For 12 films that contain silicon we calculated the electron affinity, minimum direct gap and ionisation energy with HSE06@PBE, using GPAW 26.7.0. The results are collected in the table below. The crystal structures used in these calculations had previously been relaxed with LDA.

| crystal | crystal structure | film | electron affinity (eV) | minimum direct gap (eV) | ionisation energy (eV) |
|---|---|---|---|---|---|
| HfSiC2(11-20) | P3m1 | 8.3 Å | 2.16 | 2.2 | 4.2 |
| Si2Ge3Sn(010) | Imm2 | 12.0 Å, H-capped | 3.27 | 1.2 | 4.5 |
| SiGe3(11-20) | R3m | 7.9 Å, H-capped | 3.03 | 1.8 | 4.8 |
| SiGe4(100) | C2/m | 5.7 Å, H-capped | 2.98 | 2.5 | 5.4 |
| ZnSiN2(11-20) | R3m | 9.1 Å | 3.72 | 2.6 | 6.3 |
| Si3N4(0001) | P6_3/m | 5.8 Å | 3.30 | 3.7 | 7.0 |
| Si2N2O(010) | Cmc2_1 | 11.0 Å | 2.83 | 4.8 | 7.5 |
| MgSiO3(11-20) | R-3 | 7.1 Å | 2.57 | 5.4 | 8.0 |
| HfSiO4(010) | Cmmm | 12.9 Å | 4.96 | 3.6 | 8.5 |
| SnSiO4(010) | Cmmm | 6.4 Å | 5.34 | 3.5 | 8.8 |
| ZrSiO4(110) | I4_1/amd | 7.0 Å | 2.74 | 6.3 | 9.0 |
| SiO2(101) | P4_12_12 | 8.0 Å | 2.58 | 7.4 | 10.0 |

Broadly speaking, the minimum direct gap follows the ionisation energy: where one is higher, the other is usually larger. This tendency is not without exceptions. SnSiO4(010) has a higher ionisation energy than Si2N2O(010) (8.8 eV against 7.5 eV), yet its minimum direct gap is smaller (3.5 eV against 4.8 eV). Of the crystals considered, SiO2(101) has the largest minimum direct gap, at 7.4 eV, whereas Si2Ge3Sn(010), at 1.2 eV, has the smallest. Separating the table into the 6 crystals that contain oxygen and the others gives mean minimum direct gaps of 5.2 eV and 2.3 eV respectively.